### Comparing band gap and effective electron mass among crystals that contain zinc

For 16 crystals that contain zinc, the band gap and effective electron mass were computed with PBE. The program used was VASP 6.6.1. The table summarises the results.

| crystal | structure | band gap (eV) | electron mass (mₑ) |
|---|---|---|---|
| MgZnGe2O4 | Pm | 2.171 | 0.925 |
| Zn3CdTe4 | P3m1 | 0.755 | 0.071 |
| K4ZnP2 | R-3m | 0.947 | 0.273 |
| MgZn3Si2Sn2N8 | C2 | 1.376 | 0.193 |
| Y3ZnTlAs3P | R3m | 1.005 | 0.720 |
| Li6ZnO4 | P4_2/nmc | 3.604 | 0.576 |
| MgZnCl4 | Cmmm | 3.298 | 0.385 |
| Mg7ZnO8 | P2/m | 3.614 | 0.338 |
| Zn5Te4S | R3m | 0.491 | 0.102 |
| Zn4TeSeS2 | Pm | 0.852 | 0.126 |
| Zn3Sb2O8 | C2/c | 1.388 | 0.294 |
| Ca3ZnO4 | P-6m2 | 2.081 | 0.399 |
| Sc2ZnN2F2 | F-43m | 0.435 | 0.239 |
| Zn4TeSe3 | Cm | 0.778 | 0.084 |
| ZnAl2Ga2CdO8 | C2/m | 1.636 | 0.258 |
| ZnCdSnPb2Se5 | Cm | 0.387 | 0.185 |

In most cases, a crystal whose effective electron mass is larger also has a band gap that is larger. Not every crystal fits this picture. For Y3ZnTlAs3P the effective electron mass is 0.720 mₑ, which is larger than the 0.338 mₑ of Mg7ZnO8, but for Mg7ZnO8 the band gap is 3.614 eV, and that of Y3ZnTlAs3P, 1.005 eV, is smaller. The effective electron mass ranges from 0.071 mₑ for Zn3CdTe4 to 0.925 mₑ for MgZnGe2O4.

Calculations of this kind do not tell us whether all of these crystals can actually be made. Some of them exist only on paper.